### Calculated maximum atomic spin moment and gap between filled and empty levels of nitrogen interstitials

The table lists the maximum atomic spin moment and gap between filled and empty levels of 19 nitrogen interstitials, calculated with PBEsol in VASP 6.6.1.

| crystal | crystal structure | defect | max. spin moment of an atom (μB) | gap between filled and empty levels (eV) |
|---|---|---|---|---|
| GaAlN2 | R-3m | N interstitial, cell of 33 atoms | 0.16 | 0.000 |
| Al2GaN3 | P-3m1 | N interstitial, cell of 25 atoms | 0.20 | 0.000 |
| Sc3InN4 | Cmmm | N interstitial, cell of 33 atoms | 0.22 | 0.000 |
| ScInN2 | P3m1 | N interstitial, cell of 37 atoms | 0.24 | 0.293 |
| ScAlN2 | P3m1 | N interstitial, cell of 37 atoms | 0.27 | 0.281 |
| Ge3N4 | I-43d | N interstitial, cell of 29 atoms | 0.30 | 0.056 |
| NaH2N | Fddd | N interstitial, cell of 33 atoms | 0.32 | 1.139 |
| Na3BN2 | P2_1/c | N interstitial, cell of 25 atoms | 0.33 | 0.770 |
| ScAlInN3 | P3m1 | N interstitial, cell of 49 atoms | 0.34 | 0.198 |
| GaInN2 | P3m1 | N interstitial, cell of 37 atoms | 0.35 | 0.000 |
| ScGaN2 | P3m1 | N interstitial, cell of 37 atoms | 0.36 | 0.341 |
| ScAl2In3N6 | Cm | N interstitial, cell of 37 atoms | 0.37 | 0.319 |
| MgSiN2 | I-42d | N interstitial, cell of 33 atoms | 0.40 | 0.681 |
| Al5GaN6 | P31m | N interstitial, cell of 37 atoms | 0.40 | 0.160 |
| AlGa4InN6 | Cm | N interstitial, cell of 37 atoms | 0.40 | 0.000 |
| GaAl3N4 | P-42m | N interstitial, −3% biaxial strain in the (001) plane, cell of 33 atoms | 0.40 | 0.147 |
| AlGa3In2N6 | Cm | N interstitial, cell of 25 atoms | 0.41 | 0.000 |
| InGaZnO4 | R3m | N interstitial, cell of 29 atoms | 0.49 | 0.000 |
| Ca6MnN5 | P6_3/mcm | N interstitial, cell of 25 atoms | 1.52 | 0.000 |

Averaged over the 9 crystals that contain gallium, the gap between filled and empty levels was 0.072 eV, against 0.374 eV for the rest. The gap between filled and empty levels and the maximum atomic spin moment showed no evident connection across these crystals.